The following table gives mean nearest-neighbour distance and density of states near the Fermi level for 19 films that contain niobium, as calculated by the unnamed code at the PBEsol level.

| crystal | crystal structure | film | mean nearest-neighbour distance (Å) | DOS within 0.2 eV of the Fermi level (states/eV per atom) |
|---|---|---|---|---|
| Ti2NbC3(001) | – | 13 Å, Nb at the surface | 2.0835 | 0.235 |
| NbB2(10-11) | P6/mmm | 12.5 Å | 1.9667 | 0.264 |
| HfTiNbN3(010) | Imm2 | 6.5 Å | 2.1032 | 0.344 |
| TaNbC2(11-20) | P-6m2 | 9.3 Å | 2.0815 | 0.355 |
| TaNbSe8(100) | P422 | 5.9 Å | 2.4379 | 0.364 |
| TiNbCN(11-20) | R3m | 6.1 Å | 2.0385 | 0.447 |
| TiNbO4(100) | Cmmm | 16.6 Å | 1.9298 | 0.497 |
| Nb2WCN2(010) | Amm2 | 5.9 Å | 2.0978 | 0.522 |
| NbO(110) | Pm-3m | 10.9 Å | 2.0586 | 0.571 |
| Nb5Cd9Pb6(111) | – | 12 Å, Pb at the surface | 2.9533 | 0.626 |
| Nb2N(10-10) | P-31m | 13.7 Å | 2.1110 | 0.630 |
| Nb2SbC(11-20) | P6_3/mmc | 5.0 Å | 2.2921 | 0.693 |
| NbCo6Ge6(10-11) | P6/mmm | 11.2 Å | 2.3817 | 0.729 |
| Nb2Mo3(010) | C2/m | 13.5 Å | 2.6854 | 0.746 |
| NbW(010) | Cmmm | 13.5 Å | 2.7289 | 0.776 |
| NbAl2Ni(100) | I-4m2 | 9.4 Å | 2.5482 | 0.801 |
| NbNi4P2(001) | P4_2/mnm | 5.3 Å | 2.2598 | 0.886 |
| Nb2W(001) | I4/mmm | 19.4 Å | 2.7491 | 1.054 |
| Nb7Ru(100) | I4/mmm | 4.6 Å | 2.6282 | 1.315 |

The largest value of mean nearest-neighbour distance belongs to Nb5Cd9Pb6(111) (2.9533 Å), the smallest to TiNbO4(100) (1.9298 Å). Density of states near the Fermi level and mean nearest-neighbour distance tend to rise together across the table. NbNi4P2(001) and Nb5Cd9Pb6(111) do not follow this tendency. The density of states near the Fermi level of NbNi4P2(001) is higher (0.886 states/eV per atom vs. 0.626 states/eV per atom), yet its mean nearest-neighbour distance is smaller than that of Nb5Cd9Pb6(111) (2.2598 Å vs. 2.9533 Å). For Nb5Cd9Pb6(111) and Nb2N(10-10), density of states near the Fermi level is nearly the same, 0.626 states/eV per atom and 0.630 states/eV per atom. Mean nearest-neighbour distance, at 2.9533 Å and 2.1110 Å, is clearly different.